## Table of crystals of space group Imm2 that contain sulfur with their mean nearest-neighbour distance and density

Each row of the table belongs to one of 9 crystals of space group Imm2 that contain sulfur and shows its mean nearest-neighbour distance and density, as LAMMPS 22 Jul 2025 calculates them with Stillinger-Weber.

```
crystal     mean nearest-neighbour distance (Å)  density (g/cm³)
Cd3Te2S                                  2.6301            5.638
ZnCd2Te2S                                2.6067            5.556
Zn2HgS3                                  2.3737            5.522
Cd3Se2S                                  2.5618            5.465
Zn4CdSe4S                                2.4330            5.178
Zn2CdSe2S                                2.4230            5.121
Zn5Te2SeS2                               2.4733            5.041
Zn3Cd2TeS4                               2.4298            4.811
Zn2CdS3                                  2.3709            4.402
```

Of all entries, Cd3Te2S has the highest density, at 5.638 g/cm³, and Zn2CdS3 the lowest density, at 4.402 g/cm³. As a rule, the density is higher where the mean nearest-neighbour distance is larger. Compare Zn5Te2SeS2 with Zn2HgS3: the mean nearest-neighbour distance is 2.4733 Å for Zn5Te2SeS2 and 2.3737 Å for Zn2HgS3, while the density is 5.041 g/cm³ and 5.522 g/cm³. So the crystal with the larger mean nearest-neighbour distance here has the lower density.